### Crystals of space group P3m1: effective electron mass, elastic constant C11 and mean nearest-neighbour distance

Using the unnamed code with rVV10, the effective electron mass, elastic constant C11 and mean nearest-neighbour distance were calculated for 10 crystals of space group P3m1. The table shows the results.

```
crystal	electron mass (mₑ)	C11 (GPa)	mean nearest-neighbour distance (Å)
GeBi3SbTe7	0.1	72.0	3.1065
Ga3InS4	0.1	94.4	2.4243
ScGeSb3S7	0.3	97.5	2.6816
Sn3I5Br	0.4	28.4	3.1905
Pb3I5Br	0.4	27.5	3.2359
ScSn2SbSe5	0.5	80.7	2.8592
ScGeSnSbSe5	0.5	85.8	2.8182
Pt4SeS3O4	0.6	235.6	2.2626
Al4TeSeS2	0.6	90.8	2.4690
AsTeI	0.9	65.1	2.9414
```

A larger mean nearest-neighbour distance mostly goes with a lower elastic constant C11 in this table. The tendency does not hold for GeBi3SbTe7 and AsTeI: GeBi3SbTe7 has the larger mean nearest-neighbour distance, 3.1065 Å against 2.9414 Å, but a higher elastic constant C11, 72.0 GPa against 65.1 GPa.

Looking at the elastic constant C11 column, the highest value belongs to Pt4SeS3O4 (235.6 GPa) and the lowest to Pb3I5Br (27.5 GPa). The 4 crystals that contain sulfur have a mean elastic constant C11 of 129.6 GPa. For the others, the mean is 59.9 GPa.